Below are the calculated minimum direct gap and mean nearest-neighbour distance of 10 films that contain cadmium. All values were obtained with PBEsol in VASP 6.6.1.

```
crystal	crystal structure	film	minimum direct gap (eV)	mean nearest-neighbour distance (Å)
Al2CdSnSb4(010)	Cm	9.0 Å	0.569	2.70
CdSe(10-10)	–	15 Å, Se at the surface	1.003	2.60
Cd2TeS(110)	–	9 Å, S at the surface	0.990	2.58
Ga4CdSb4S(11-20)	R3m	8.6 Å	1.077	2.55
CdSnP2(11-20)	R3m	8.3 Å	0.611	2.48
ZnCd2Hg2S5(100)	Imm2	6.1 Å	1.221	2.43
ZnBeCdSe3(11-20)	P3m1	7.9 Å	1.967	2.33
Cd5S3O2(110)	–	10 Å, O at the surface	0.720	2.32
CdO(110)	zinc blende	3.6 Å	1.029	2.09
ZnCdO2(010)	Pmc2_1	12.0 Å	0.437	2.00
```

Sorting by the minimum direct gap does not bring the mean nearest-neighbour distance into any recognizable order. The minimum direct gap ranges from 0.437 eV for ZnCdO2(010) to 1.967 eV for ZnBeCdSe3(11-20).